For 13 films that contain phosphorus, the minimum direct gap and electron affinity were calculated with r2SCAN+D3(BJ) using VASP, and the results are given below. The calculations used crystal structures that had been relaxed beforehand with PBEsol.

<table>
<tr><th>crystal</th><th>crystal structure</th><th>film</th><th>minimum direct gap (eV)</th><th>electron affinity (eV)</th></tr>
<tr><td>Cd4SbPCl2(11-20)</td><td>–</td><td>9 Å, Sb at the surface</td><td>1.080</td><td>4.14</td></tr>
<tr><td>Cd2PCl(11-20)</td><td>–</td><td>9 Å, P at the surface</td><td>1.229</td><td>4.27</td></tr>
<tr><td>Ga3AsPN(010)</td><td>Cm</td><td>5.5 Å</td><td>1.247</td><td>4.53</td></tr>
<tr><td>Al2SbP(11-20)</td><td>P3m1</td><td>8.2 Å</td><td>1.490</td><td>3.84</td></tr>
<tr><td>In3SbP2(100)</td><td>Imm2</td><td>8.6 Å</td><td>1.506</td><td>3.81</td></tr>
<tr><td>Sr2PH(11-20)</td><td>P3m1</td><td>8.8 Å</td><td>1.629</td><td>1.73</td></tr>
<tr><td>InP(110)</td><td>–</td><td>8 Å, P at the surface</td><td>1.667</td><td>3.85</td></tr>
<tr><td>Al3As2P(11-20)</td><td>P3m1</td><td>7.9 Å</td><td>1.699</td><td>4.28</td></tr>
<tr><td>Al6As5P(010)</td><td>Cm</td><td>18.0 Å</td><td>1.788</td><td>4.41</td></tr>
<tr><td>BP(110)</td><td>zinc blende</td><td>9.6 Å</td><td>1.809</td><td>5.03</td></tr>
<tr><td>Ga3AsP2(110)</td><td>Cmc2_1</td><td>11.4 Å</td><td>1.969</td><td>3.85</td></tr>
<tr><td>Al2Ga2InP5(100)</td><td>I-4m2</td><td>3.9 Å</td><td>2.081</td><td>3.69</td></tr>
<tr><td>AlP(110)</td><td>zinc blende</td><td>3.9 Å</td><td>2.811</td><td>3.68</td></tr>
</table>

- Comparing the electron affinity with the minimum direct gap across the table reveals no clear pattern.
- The electron affinity is almost equal for Al2Ga2InP5(100) and AlP(110), at 3.69 eV and 3.68 eV, while the minimum direct gap differs clearly, at 2.081 eV and 2.811 eV.
- BP(110) has the largest electron affinity in the table, 5.03 eV, and Sr2PH(11-20) has the smallest, 1.73 eV.